Calculations with PBEsol in VASP supplied the effective electron mass, band gap, heat capacity at 300 K and volume per atom shown below for 15 crystals that contain bromine. As a rule, PBEsol gives band gaps smaller than the measured values.

```
crystal	structure	electron mass (mₑ)	band gap (eV)	isobaric heat capacity at 300 K (J/(K·mol of atoms))	volume per atom (Å³)
K2PdBr4	P4/mmm	0.742	1.2	25.7	33.13
BaBr2	Pnma	0.651	4.1	25.7	32.74
Sr4H4BrCl3	I4mm	0.525	3.7	19.0	19.39
Sr2H2BrCl	P4mm	0.522	3.7	19.1	19.94
SrBrF	P4/nmm	0.504	5.0	24.4	21.27
Li3BrO	Pm-3m	0.390	4.3	21.2	12.21
K4Br3Cl	Pm-3m	0.386	4.5	26.0	34.13
CsK3Br4	Pm-3m	0.382	4.0	26.2	38.94
Rb4Br3Cl	Pm-3m	0.379	4.3	26.1	38.96
KBr	rock salt	0.371	4.3	25.9	35.21
Rb4IBr3	Pm-3m	0.359	4.0	26.3	42.54
LiBr	rock salt	0.341	5.0	25.3	19.79
Rb4I3Br	Pm-3m	0.338	3.9	26.5	46.75
CsBr	CsCl type	0.296	4.4	27.2	38.30
CuBr	wurtzite	0.123	0.5	24.4	21.83
```

In this table the highest heat capacity at 300 K belongs to CsBr (27.2 J/(K·mol of atoms)) and the lowest to Sr4H4BrCl3 (19.0 J/(K·mol of atoms)). As a rule, though not without exceptions, the crystals whose volume per atom is larger also have the higher heat capacity at 300 K. Compared with CsBr, Rb4Br3Cl has the larger volume per atom (38.96 Å³ against 38.30 Å³) and yet the lower heat capacity at 300 K (26.1 J/(K·mol of atoms) against 27.2 J/(K·mol of atoms)). With a volume per atom of 19.94 Å³, Sr2H2BrCl nearly matches LiBr (19.79 Å³). Its heat capacity at 300 K of 19.1 J/(K·mol of atoms), however, is clearly different from the 25.3 J/(K·mol of atoms) of LiBr. A mean heat capacity at 300 K of 20.8 J/(K·mol of atoms) is found for the 3 crystals that contain strontium, and one of 25.5 J/(K·mol of atoms) for the remainder.